Density and formation energy of crystals of space group Cm, calculated values

The table lists the density and formation energy of 9 crystals of space group Cm, calculated with rev-vdW-DF2 in CP2K 2026.2.

```
crystal       density (g/cm³)  formation energy (eV/atom)
Ge2Sb2Te5               5.809                       −0.09
Ge2Sb2S5                4.157                       −0.33
In2B2SbN3               5.370                        0.08
ReW2S6                  7.788                       −0.85
Zr2SeS3                 4.250                       −1.66
Bi2Sb2Te3Se3            6.721                       −0.22
Ge5Se7S3                4.984                       −0.19
Zr2AlWN4                8.358                       −1.16
Ge2Sb2Se5               5.313                       −0.22
```

- Comparing formation energy with density across the table reveals no clear trend.
- Along Ge2Sb2S5 −0.33 eV/atom, Ge2Sb2Se5 −0.22 eV/atom, Ge2Sb2Te5 −0.09 eV/atom, the formation energy rises consistently as the varying element descends its group.
- Among the crystals listed, In2B2SbN3 has the highest formation energy (0.08 eV/atom) and Zr2SeS3 the lowest (−1.66 eV/atom).